## A table of crystals of space group R-3m that contain fluorine with their volume per atom, elastic constant C11, electronic permittivity and static permittivity

The values in the table were not taken from experiment but calculated with PBEsol in VASP: they gave the volume per atom, elastic constant C11, electronic permittivity and static permittivity of 9 crystals of space group R-3m that contain fluorine.

```
crystal  volume per atom (Å³)  C11 (GPa)  electronic relative permittivity  static relative permittivity
LaOF                     15.5     195.66                               3.7                         14.37
NaScF4                   12.1     132.51                               2.4                         13.33
BaPbF6                   15.8      80.60                               2.7                         11.51
NaYF4                    13.7     132.06                               2.2                          9.60
CsNaF2                   18.8      47.13                               2.3                          9.58
Cs2HF                    28.3      27.89                               2.8                          9.54
KYF4                     15.7     110.29                               2.2                          8.36
LiHF2                     8.4      73.34                               1.9                          7.32
AgHF2                    13.8      46.74                               2.5                          7.23
```

On the whole, the static permittivity was higher where the elastic constant C11 was higher. For KYF4 compared with CsNaF2, the tendency was reversed. The elastic constant C11 was 110.29 GPa against 47.13 GPa, while the static permittivity was 8.36 against 9.58, so KYF4 had the higher elastic constant C11 and still the lower static permittivity.

Taking only the 3 crystals that contain hydrogen, we obtained a mean elastic constant C11 of 49.32 GPa, compared with 116.38 GPa for all others. The crystals NaScF4 and NaYF4 had nearly the same elastic constant C11, 132.51 GPa and 132.06 GPa, but clearly different static permittivities, 13.33 and 9.60.